## Crystals that contain oxygen: net spin moment per atom and band gap

This table holds calculated net spin moment per atom and band gap for 7 crystals that contain oxygen. The method is HSEsol, and the program is VASP 6.6.1. The geometries come from an earlier relaxation with r2SCAN, not from the method used for the values. The mean atomic mass is not a calculated result. It follows from the formula.

| crystal | structure | net moment per atom (μB) | band gap (eV) | mean atomic mass (u) |
|---|---|---|---|---|
| Ba2MnTeO6 | Fm-3m | 0.5 | 1.78 | 55.3 |
| BaSc2FeO6 | R-3 | 0.2 | 2.83 | 37.9 |
| Fe2TeO6 | P4_2/mnm | 1.1 | 2.24 | 37.3 |
| SrSc2FeO6 | R-3 | 0.2 | 2.89 | 32.9 |
| CaSc2FeO6 | R-3 | 0.2 | 2.87 | 28.2 |
| MgMnO2 | C2/m | 0.0 | 3.50 | 27.8 |
| LiV2O5 | Pnma | 0.1 | 2.51 | 23.6 |

The net spin moment per atom ranges from 0.0 μB for MgMnO2 up to 1.1 μB for Fe2TeO6. Crystals with a higher mean atomic mass mostly have a larger net spin moment per atom too. Fe2TeO6 and Ba2MnTeO6 are one counterexample. The mean atomic mass of Ba2MnTeO6 (55.3 u) is higher than that of Fe2TeO6 (37.3 u), but the net spin moment per atom of Ba2MnTeO6 (0.5 μB) is smaller than that of Fe2TeO6 (1.1 μB). BaSc2FeO6 (mean atomic mass 37.9 u) and Fe2TeO6 (mean atomic mass 37.3 u) are nearly level in mean atomic mass. In net spin moment per atom they differ clearly, 0.2 μB against 1.1 μB.